## Crystals of three elements and their calculated mean nearest-neighbour distances

The table below lists the mean nearest-neighbour distances of 9 crystals of three elements, as calculated with PET-OMAD-S+D3(BJ) in UPET 0.3.1. Unlike the other columns, the mean atomic mass is not calculated but obtained from the formula of each crystal.

| crystal | mean atomic mass (u) | mean nearest-neighbour distance (Å) |
|---|---|---|
| WSeS (P6_3mc) | 98.3 | 2.43 |
| CdSiAs2 (I-42d) | 72.6 | 2.41 |
| Zn2In2S5 (P6_3mc) | 57.9 | 2.36 |
| ZrTiO4 (P-4m2) | 33.8 | 1.98 |
| Ga4PN3 (Imm2) | 44.0 | 1.96 |
| WSnO5 (Pm) | 54.6 | 1.90 |
| Li3VO4 (Pnma) | 17.0 | 1.78 |
| ZnBe3O4 (Amm2) | 19.6 | 1.65 |
| Ag2CO3 (P2_1/m) | 46.0 | 1.59 |

The largest mean nearest-neighbour distance in the table belongs to WSeS (2.43 Å), the smallest to Ag2CO3 (1.59 Å). On the whole, crystals with a higher mean atomic mass also have a larger mean nearest-neighbour distance. One exception is WSnO5. Its mean atomic mass of 54.6 u exceeds the 33.8 u of ZrTiO4, while its mean nearest-neighbour distance, at 1.90 Å, is smaller than that of ZrTiO4, at 1.98 Å.